Table of formation energy and lattice parameter c for crystals of space group P6_322 that contain nitrogen

We calculate the formation energy and lattice parameter c of 10 crystals of space group P6_322 that contain nitrogen with PET-OMat-S, using UPET 0.3.1, and collect the results in the table below.

```
crystal,formation energy (eV/atom),c (Å)
Ti3N,-1.0125,4.83
Ni3N,0.0132,4.29
Fe3N,-0.0902,4.32
ZrMo2N3,-0.7879,5.79
Mo3N,-0.2526,4.73
Co3N,0.0515,4.33
Zr3C2N,-1.0774,5.45
W3N,-0.0609,4.70
Pt3N,0.6763,4.70
Zr3N,-0.9893,5.27
```

As the formation energy rises, the lattice parameter c tends to fall. Pt3N does not fit this tendency: its formation energy is higher than that of Fe3N (0.6763 eV/atom against −0.0902 eV/atom), yet its lattice parameter c is larger, 4.70 Å against 4.32 Å. Another exception appears for ZrMo2N3 and Ti3N. The formation energy of ZrMo2N3 is higher than that of Ti3N, at −0.7879 eV/atom versus −1.0125 eV/atom, but ZrMo2N3 has a larger lattice parameter c: 5.79 Å compared with 4.83 Å. ZrMo2N3 has the largest lattice parameter c in the table, 5.79 Å, and Ni3N has the smallest, 4.29 Å. The 3 crystals that contain zirconium have a mean lattice parameter c of 5.50 Å. The others average 4.56 Å.